The table below lists the density of states near the Fermi level, distance to the site's neighbours and substitution energy of 9 point defects in crystals that contain nickel, all calculated with PBEsol in Quantum ESPRESSO 7.5.

| crystal | crystal structure | defect | DOS within 0.4 eV of the Fermi level (states/eV per atom) | mean distance to neighbours (Å) | substitution energy (eV) |
|---|---|---|---|---|---|
| CoNiSi4 | P4/mmm | In-doped, −1% biaxial strain in the (001) plane, cell of 24 atoms | 0.219 | 2.43 | 1.923 |
| Ni3Si | Cu3Au type | Ag-doped, cell of 32 atoms | 0.486 | 2.54 | 1.757 |
| ZrNiP2 | P4/nmm | Sb-doped, cell of 32 atoms | 0.492 | 2.74 | 1.625 |
| CoNiSi2 | Pmmm | Pt-doped, −3.6% biaxial strain in the (100) plane, cell of 32 atoms | 0.516 | 2.66 | 0.968 |
| Al4CoNi3 | P4/mmm | Au-doped, cell of 32 atoms | 0.467 | 2.59 | 0.961 |
| AlNi | CsCl type | Zn-doped, cell of 32 atoms | 0.455 | 2.50 | 0.781 |
| ZrZnNi4 | F-43m | Hf-doped, cell of 24 atoms | 0.689 | 2.79 | -0.020 |
| MgNi2Sb | Heusler | Ge-doped, cell of 32 atoms | 0.465 | 2.50 | -0.205 |
| CaNi2 | cubic Laves | Hf-doped, cell of 24 atoms | 0.773 | 2.89 | -0.783 |

The density of states near the Fermi level and the distance to the site's neighbours mostly move together in this table, with a higher density of states near the Fermi level usually meaning a larger distance to the site's neighbours. Compare Ag-doped Ni3Si with Au-doped Al4CoNi3: the density of states near the Fermi level is 0.486 states/eV per atom for Ag-doped Ni3Si and 0.467 states/eV per atom for Au-doped Al4CoNi3, so Ag-doped Ni3Si has the higher density of states near the Fermi level. Even so, its distance to the site's neighbours of 2.54 Å is smaller than the 2.59 Å of Au-doped Al4CoNi3. Of the crystals in the table, Hf-doped CaNi2 has the largest distance to the site's neighbours (2.89 Å) and In-doped CoNiSi4 the smallest distance to the site's neighbours (2.43 Å).

These are neutral defects, with energies given for exchange of atoms with the pure elements.